Calculated values of elastic constant C13, Debye temperature and formation energy for crystals that contain cadmium

For 6 crystals that contain cadmium, the elastic constant C13, Debye temperature and formation energy were calculated with PBEsol using VASP. The results are tabulated below.

| crystal | C13 (GPa) | elastic Debye temperature (K) | formation energy (eV/atom) |
|---|---|---|---|
| Zn3CdO4 (R-3m) | 127 | 437.1 | -1.28 |
| Zn3CdHgS5 (R3m) | 47 | 253.3 | -0.61 |
| Cd2HgSe2S (I-4m2) | 49 | 174.8 | -0.45 |
| Cd3TeS2 (P3m1) | 37 | 187.6 | -0.50 |
| CdHg2Te2Se (P3m1) | 30 | 145.0 | -0.23 |
| MgCdO2 (P4/mmm) | 105 | 501.6 | -1.81 |

The highest formation energy in the table belonged to CdHg2Te2Se (-0.23 eV/atom), the lowest to MgCdO2 (-1.81 eV/atom). Ranking the crystals by the formation energy gave the opposite sequence to ranking them by the Debye temperature. The 3 crystals that contain mercury had a mean formation energy of -0.43 eV/atom. The others had a mean of -1.20 eV/atom.